**Calculated lattice parameter a and longitudinal speed of sound for crystals of space group R-3c**

Here we list lattice parameter a and longitudinal speed of sound for 6 crystals of space group R-3c. The calculations used r2SCAN+rVV10 and were run in the unnamed code. The mean atomic mass is not a calculated result. It follows from the formula.

\begin{tabular}{lrrr}
\hline
crystal & mean atomic mass (u) & a (Å) & longitudinal speed of sound (km/s) \\
\hline
Sc2O3 & 27.58 & 5.32 & 8.9 \\
In2S3 & 65.16 & 6.58 & 5.0 \\
Al2O3 & 20.39 & 4.75 & 11.0 \\
InBO3 & 34.73 & 4.83 & 7.2 \\
GaBO3 & 25.71 & 4.57 & 8.7 \\
Al2S3 & 30.03 & 6.03 & 8.1 \\
\hline
\end{tabular}

Crystals with a higher mean atomic mass mostly have a lower longitudinal speed of sound. There are exceptions. Compare Sc2O3 and GaBO3. Sc2O3 has the higher mean atomic mass, 27.58 u against 25.71 u. But its longitudinal speed of sound is higher, 8.9 km/s against 8.7 km/s. The longitudinal speed of sound is highest for Al2O3 and lowest for In2S3. The values are 11.0 km/s and 5.0 km/s.